For 12 crystals that contain potassium, the mean nearest-neighbour distance and density have been calculated with PET-OMAD-S, using UPET. The results are collected in the table below. The mean atomic mass is included for reference. It is obtained from the formula and does not depend on the calculations.

```
crystal     structure  mean atomic mass (u)  mean nearest-neighbour distance (Å)  density (g/cm³)
KAlTeS           Pmm2                 56.44                                2.570              3.0
K2GaBO4         F-43m                 27.84                                1.929              3.4
KSn2AsBr2       P-6m2                 85.21                                3.060              4.7
KClO4          I4_1/a                 23.09                                1.689              2.5
K2Ba3Sr2Ca        R3m                 88.19                                4.117              2.6
KLaTiNbO6       F-43m                 41.48                                2.133              5.6
K2PdH4         I4/mmm                 26.95                                1.979              2.5
KNaNb2O6       P4/mmm                 34.39                                2.147              4.6
K3Nb2BiO9        P4mm                 43.74                                2.168              5.4
K2PbClF6        Fm-3m                 43.48                                2.406              3.4
KScZr2O6         Pmm2                 36.25                                2.067              4.3
KS              P-62m                 35.58                                2.638              2.0
```

At the upper end of the range, K2Ba3Sr2Ca reaches a mean nearest-neighbour distance of 4.117 Å. At the lower end stands KClO4, with 1.689 Å. A higher mean atomic mass is, for the most part, accompanied by a larger mean nearest-neighbour distance.

K3Nb2BiO9 and KS form an exception: the higher mean atomic mass belongs to K3Nb2BiO9 (43.74 u, compared with 35.58 u), whereas its mean nearest-neighbour distance (2.168 Å) is smaller than that of KS (2.638 Å). A further exception is found for KScZr2O6 and KNaNb2O6. The mean atomic mass of KScZr2O6 is higher (36.25 u against 34.39 u), yet its mean nearest-neighbour distance is smaller than that of KNaNb2O6 (2.067 Å against 2.147 Å).